For 8 crystals that contain gallium, density and formation energy were calculated with r2SCAN in GPAW and are tabulated below. The column of mean atomic mass needs no calculation, since the formula fixes it.

| crystal | mean atomic mass (u) | density (g/cm³) | formation energy (eV/atom) |
|---|---|---|---|
| Ga3Sb2As (I-4m2) | 87.94 | 5.5 | -0.287 |
| LaGa3Cu (I4mm) | 82.33 | 7.1 | -0.613 |
| Y3GaC (Pm-3m) | 69.69 | 5.1 | -0.648 |
| Al3GaH12 (R-3m) | 10.17 | 1.4 | 0.032 |
| ScGaAu (P6_3mc) | 103.88 | 9.4 | -0.814 |
| ScHfGa4 (Pmmm) | 83.72 | 8.1 | -0.495 |
| Al7Ga (Fm-3m) | 32.32 | 3.3 | 0.026 |
| Ga4GeSb2Te (Cm) | 90.33 | 5.4 | -0.208 |

Crystals whose mean atomic mass is higher tend to have a higher density as well. One case against the tendency is Ga4GeSb2Te versus LaGa3Cu: mean atomic mass 90.33 u against 82.33 u, but density 5.4 g/cm³ against 7.1 g/cm³, so the density of Ga4GeSb2Te is lower. Despite heavier atoms, Ga4GeSb2Te is less dense than LaGa3Cu, since its volume per atom is 27.7 Å³ compared with 19.1 Å³ for LaGa3Cu. ScGaAu shows the highest density here (9.4 g/cm³), while Al3GaH12 shows the lowest (1.4 g/cm³).